## Table of minimum direct gaps for crystals of four elements

The minimum direct gaps in this table belong to 9 crystals of four elements and result from calculations with HSEsol in VASP 6.6.1. All calculations use geometries relaxed beforehand with r2SCAN. The formula alone fixes the mean atomic mass, so this column does not come from the calculations.

```
crystal	minimum direct gap (eV)	mean atomic mass (u)
Ga3In4Sb4As3 (Cm)	0.3	98.6
Al2GaB3As6 (P3m1)	0.9	50.5
TiGe2SnO6 (Fm-3m)	3.1	40.8
PtSnSeS3 (Ima2)	1.4	81.5
Sc2GaInS6 (R3)	2.5	46.7
Sr2TiSnO6 (Fm-3m)	4.8	43.8
Mg2TiGeO6 (R3)	4.8	26.5
Sc3Zn2AlO8 (R-3m)	4.9	30.0
Sc3GaIn4N8 (P3m1)	1.8	48.5
```

In general, a larger minimum direct gap goes with a lower mean atomic mass in this table. Compare PtSnSeS3 and Al2GaB3As6: the minimum direct gap is 1.4 eV for PtSnSeS3 and 0.9 eV for Al2GaB3As6, while the mean atomic mass is 81.5 u and 50.5 u. So PtSnSeS3 has the larger minimum direct gap but a higher mean atomic mass. Split the table into the 4 crystals that contain oxygen and the rest. The mean minimum direct gap is 4.4 eV in the first group and 1.4 eV in the second. The minimum direct gap ranges from 0.3 eV for Ga3In4Sb4As3 up to 4.9 eV for Sc3Zn2AlO8.

Keep in mind that the calculations say nothing about whether each crystal can actually be made, and some exist only on paper.